The table lists 10 films that contain zinc together with their band gap, ionisation energy and electron affinity, calculated with RPBE in GPAW 26.7.0. The crystal structures had previously been relaxed with PBEsol.

```
crystal          crystal structure    film  band gap (eV)  ionisation energy (eV)  electron affinity (eV)
K4ZnAs2(11-20)                R-3m  14.2 Å           0.48                   2.780                   2.303
ZnTe(110)              zinc blende  12.9 Å           1.90                   5.011                   3.114
ZnCdTe2(11-20)                 R3m   8.9 Å           1.80                   5.146                   3.347
Zn4TeS3(11-20)                P3m1   9.8 Å           1.88                   5.200                   3.320
Zn3Te2Se(11-20)               P3m1   8.4 Å           1.95                   5.219                   3.271
Zn6TeSe3S2(100)                 C2  11.9 Å           1.85                   5.409                   3.554
ZnCd2Te3(110)               Cmc2_1   4.4 Å           2.75                   5.447                   2.696
MgZnSe2(11-20)                 R3m   4.1 Å           2.84                   5.997                   3.159
CdZnS2(11-20)                 P3m1   7.9 Å           2.34                   6.096                   3.755
ZnCl2(100)                  Pna2_1   9.6 Å           3.36                   6.830                   3.468
```

The largest band gap in the table belongs to ZnCl2(100), with 3.36 eV, and the smallest to K4ZnAs2(11-20), with 0.48 eV. A higher ionisation energy goes, as a rule, with a larger band gap. The tendency does not hold for Zn6TeSe3S2(100) and ZnTe(110). With an ionisation energy of 5.409 eV, Zn6TeSe3S2(100) exceeds ZnTe(110) (5.011 eV), but the band gap of Zn6TeSe3S2(100), 1.85 eV, is smaller than that of ZnTe(110), 1.90 eV.